The density of states near the Fermi level and maximum atomic spin moment of 10 crystals that contain ruthenium were calculated with revPBE in SIESTA, and the results are collected in the following table. Before these calculations, the structures were relaxed with PBE, a different method. Only the mean atomic mass does not stem from the calculations, since the formula already determines it.

| crystal | structure | DOS within 0.2 eV of the Fermi level (states/eV per atom) | mean atomic mass (u) | max. spin moment of an atom (μB) |
|---|---|---|---|---|
| Ni3Ru3P4 | Pmm2 | 0.561 | 60.32 | 0.2 |
| BaSrRu2O6 | Amm2 | 0.609 | 52.31 | 0.4 |
| AlFeNiRu | F-43m | 0.754 | 60.65 | 3.0 |
| Co2Ru4WMo | P-6m2 | 1.120 | 100.24 | 1.4 |
| Sr2RuO4 | I4/mmm | 0.495 | 48.62 | 0.2 |
| TiRuO4 | Cmmm | 0.573 | 35.49 | 0.9 |
| K2RuBr3Cl3 | R3m | 0.648 | 58.37 | 1.4 |
| Sr2HfRuO6 | I4/m | 0.281 | 55.08 | 1.3 |
| Fe5Pt2Ru | Cmmm | 1.303 | 96.31 | 2.8 |
| Sr2TiRuO6 | I4/m | 0.259 | 42.02 | 1.2 |

The density of states near the Fermi level is highest for Fe5Pt2Ru, at 1.303 states/eV per atom, and lowest for Sr2TiRuO6, at 0.259 states/eV per atom. Broadly speaking, the crystals with a higher mean atomic mass are also those with a higher density of states near the Fermi level, though the link is a tendency rather than a rule. Sr2HfRuO6 and TiRuO4 go against this tendency. Sr2HfRuO6 has the higher mean atomic mass (55.08 u against 35.49 u), yet its density of states near the Fermi level is lower: 0.281 states/eV per atom against 0.573 states/eV per atom. Once more the tendency fails for Ni3Ru3P4 and BaSrRu2O6. Of the two, Ni3Ru3P4 shows the higher mean atomic mass, 60.32 u against 52.31 u, but Ni3Ru3P4's density of states near the Fermi level of 0.561 states/eV per atom is lower than the value of 0.609 states/eV per atom obtained for BaSrRu2O6. Whether every crystal in the list can be made is not something these calculations reveal, and some of them exist only on paper.